## Crystals of space group P4/mmm, calculated minimum optical phonon frequency, formation energy and maximum zone-centre phonon frequency without LO shift

The table lists the minimum optical phonon frequency, formation energy and maximum zone-centre phonon frequency without LO shift of 13 crystals of space group P4/mmm, calculated with SevenNet-0 in SevenNet.

```
crystal      min. optical phonon at Γ (cm⁻¹)  formation energy (eV/atom)  max. phonon at Γ, no LO shift (cm⁻¹)
InAg2Ge                                   38                       0.100                                   119
NbMo3                                     89                      -0.136                                   193
Ti2Co5NiMo2                               60                      -0.146                                   246
LuGaIn2                                   56                      -0.377                                   105
ScZn2Ge                                   49                      -0.450                                   228
Zn2PdPt                                   81                      -0.555                                   178
K2GaAuI6                                 -37                      -0.842                                   118
Ca2CeWS6                                -134                      -1.072                                   382
ScAlGa2O6                               -287                      -1.503                                   758
Sr2ZnPdO4                                -99                      -1.660                                   655
LaNbSn2O6                               -383                      -1.816                                   771
KSrHf2O6                                 -61                      -2.983                                   707
NdY2ClO4                                 -81                      -3.233                                   520
```

The highest and lowest values of the minimum optical phonon frequency are those of NbMo3 (89 cm⁻¹) and LaNbSn2O6 (-383 cm⁻¹). The minimum optical phonon frequency and the formation energy tend to increase together across the table. Although Zn2PdPt has a higher minimum optical phonon frequency than InAg2Ge (81 cm⁻¹ and 38 cm⁻¹), its formation energy of -0.555 eV/atom is lower than the 0.100 eV/atom of InAg2Ge. The 5 crystals in the table that contain oxygen differ in mean minimum optical phonon frequency from the others: -182 cm⁻¹ compared with 25 cm⁻¹.

The phonon frequencies in the table include negative values, which stand for imaginary frequencies. The structure is accordingly not stable in this form.